This entry holds the density, minimum direct gap and lattice parameter a of 8 crystals of space group I-4m2 that contain phosphorus, as calculated with SCAN in VASP 6.6.1.

| crystal | density (g/cm³) | minimum direct gap (eV) | a (Å) |
|---|---|---|---|
| In5As2P3 | 5.105 | 0.52 | 4.220 |
| Al2BAsP2 | 3.101 | 1.14 | 3.650 |
| GaIn2P3 | 4.590 | 1.16 | 4.054 |
| AlIn2P3 | 4.090 | 1.75 | 4.055 |
| Al3Ga2P5 | 3.064 | 1.89 | 3.862 |
| Al2GaAsP2 | 3.416 | 1.99 | 3.910 |
| Al2InAsP2 | 3.715 | 2.08 | 4.008 |
| Al2InP3 | 3.297 | 2.11 | 3.960 |

The largest lattice parameter a in the table belongs to In5As2P3 (4.220 Å), the smallest to Al2BAsP2 (3.650 Å). There is a tendency for density and lattice parameter a to go up together, with some exceptions. For Al2BAsP2 and Al3Ga2P5 the order is different: Al2BAsP2 has the higher density (3.101 g/cm³ versus 3.064 g/cm³), while its lattice parameter a (3.650 Å) is smaller than that of Al3Ga2P5 (3.862 Å). Taking the 5 crystals that contain indium separately, their mean lattice parameter a comes to 4.059 Å, while the others average 3.807 Å.